The mean nearest-neighbour distance and band gap of crystals that contain cadmium

The table below gives the mean nearest-neighbour distance and band gap of 9 crystals that contain cadmium. All values come from PBE+D3(BJ) calculations carried out in SIESTA.

| crystal | mean nearest-neighbour distance (Å) | band gap (eV) |
|---|---|---|
| Cs2CdF4 (I4/mmm) | 2.4467 | 4.2 |
| CdO (rock salt) | 2.3702 | 0.0 |
| Zn5Cd3S8 (Pm) | 2.3600 | 1.8 |
| CdSnO3 (R32) | 2.1449 | 0.2 |
| Zn5Cd2HgS8 (Pm) | 2.3602 | 1.5 |
| MgZn6CdS8 (P-42m) | 2.3696 | 2.2 |
| Zn3CdSe4 (P-43m) | 2.4792 | 1.2 |
| MgZnCd2Se4 (P1) | 2.5522 | 1.2 |
| ZnCdSe2 (P-4m2) | 2.5038 | 1.0 |

We find no clear connection between the mean nearest-neighbour distance and the band gap of these crystals. The band gap spans a range from 0.0 eV for CdO to 4.2 eV for Cs2CdF4.

With PBE+D3(BJ), calculated band gaps typically fall below the measured values.